Results of a calculation of electron affinity and mean nearest-neighbour distance for films that contain sulfur

For this numerical experiment the electron affinity and mean nearest-neighbour distance of 15 films that contain sulfur were calculated with PBE, using the unnamed code, and the results are collected in the following table.

```
crystal	crystal structure	film	electron affinity (eV)	mean nearest-neighbour distance (Å)
Pb5Se3S2(110)	C2/m	12.3 Å	3.846	2.848
Pb2SeS(110)	P4mm	9.2 Å	3.656	2.843
Cd6TeSe2S3(10-10)	P31m	6.5 Å	4.021	2.553
SnSeS(110)	Imma	5.4 Å	4.801	2.545
CdHgSeS(11-20)	P3m1	4.3 Å	3.991	2.514
Cd5Se2S3(010)	Cm	4.3 Å	3.894	2.506
ZnCd2Se2S(100)	I-4m2	8.4 Å	4.254	2.484
Ti2SeS(100)	Imm2	6.7 Å	3.806	2.467
Zn3CdSe2S2(11-20)	P3m1	4.0 Å	3.509	2.345
GaMo4S8(001)	F-43m	4.9 Å	4.818	2.325
ZnS(110)	zinc blende	11.6 Å	3.782	2.312
MgZn4S5(11-20)	R3m	7.8 Å	3.530	2.306
MgS2(11-20)	R-3m	4.0 Å	4.034	2.220
Al2CS(11-20)	R3m	13.8 Å	3.862	2.022
Si2SO3(100)	–	8 Å, S at the surface	3.686	1.829
```

Sorting the crystals by electron affinity does not bring their mean nearest-neighbour distance into any recognizable order. Although the electron affinity is almost identical for Pb2SeS(110) (3.656 eV) and Si2SO3(100) (3.686 eV), their mean nearest-neighbour distance differs markedly, at 2.843 Å against 1.829 Å.